**Results on band gaps for crystals that contain sodium**

Calculations with GPAW at the LDA level have now been completed for 13 crystals that contain sodium, and the table gives their band gaps. Before these calculations, all structures were relaxed with PBE. Mean atomic masses were taken from the formulas, not from the calculations.

| crystal | structure | mean atomic mass (u) | band gap (eV) |
|---|---|---|---|
| NaAlH4 | I4_1/a | 9 | 4.202 |
| Na2LaLuS4 | C2/m | 61 | 2.235 |
| Na3SbSe3 | P2_13 | 61 | 1.905 |
| Na2Te | antifluorite | 58 | 1.838 |
| NaBiS2 | Fdd2 | 74 | 1.115 |
| K2NaAlAs2 | Ibam | 46 | 0.818 |
| NaS | P-62m | 28 | 0.661 |
| Na2TiMoO6 | Pmm2 | 29 | 0.640 |
| NaVSe2 | R-3m | 58 | 0.000 |
| Na2LiSn | P6_3/mmc | 43 | 0.000 |
| Na2Al2SiGe | P4mm | 33 | 0.000 |
| Na6SiTe | P-6m2 | 37 | 0.000 |
| Na2Al2SiSn | P4mm | 41 | 0.000 |

The 3 crystals that contain silicon have a mean band gap of 0.000 eV, and the others one of 1.341 eV. Across these crystals, band gap does not follow mean atomic mass in any obvious way. Measured band gaps are usually larger than those calculated with LDA.